## Density and minimum direct gap of crystals that contain oxygen

A table of 15 crystals that contain oxygen is given below, with the density and minimum direct gap of each. These quantities were computed with PBE, and VASP 6.6.1 was used for the calculations.

| crystal | density (g/cm³) | minimum direct gap (eV) |
|---|---|---|
| SrCaTi2O6 (Cmmm) | 4.5 | 2.123 |
| MoPbO4 (Cmmm) | 6.8 | 0.311 |
| Mg2Zn3O5 (I-4m2) | 4.4 | 1.528 |
| MgSnO2 (Imma) | 4.1 | 2.027 |
| NaLaTi2O6 (Amm2) | 4.9 | 2.417 |
| Li2ScAlO4 (P-3m1) | 2.7 | 3.466 |
| CaTiAl2O6 (R32) | 4.0 | 2.174 |
| PbAs2O6 (P-31m) | 6.3 | 2.546 |
| SrO2 (I4/mmm) | 4.6 | 3.062 |
| BaZrO3 (P6_3/mmc) | 5.3 | 2.884 |
| Y2TaSbO8 (Cm) | 6.3 | 3.588 |
| Zr3SiO8 (C2/m) | 5.1 | 2.457 |
| ZrFeO3 (R3c) | 5.5 | 0.298 |
| CsClO3 (Pmn2_1) | 3.4 | 5.343 |
| Na5Ag3O4 (I4/mmm) | 4.2 | 0.422 |

From these values, no clear connection between minimum direct gap and density can be drawn. The lowest density in this set, 2.7 g/cm³, belongs to Li2ScAlO4, and the highest density, 6.8 g/cm³, belongs to MoPbO4.

Some of the crystals considered here exist only on paper, and calculations of this kind cannot show whether all of them can be made.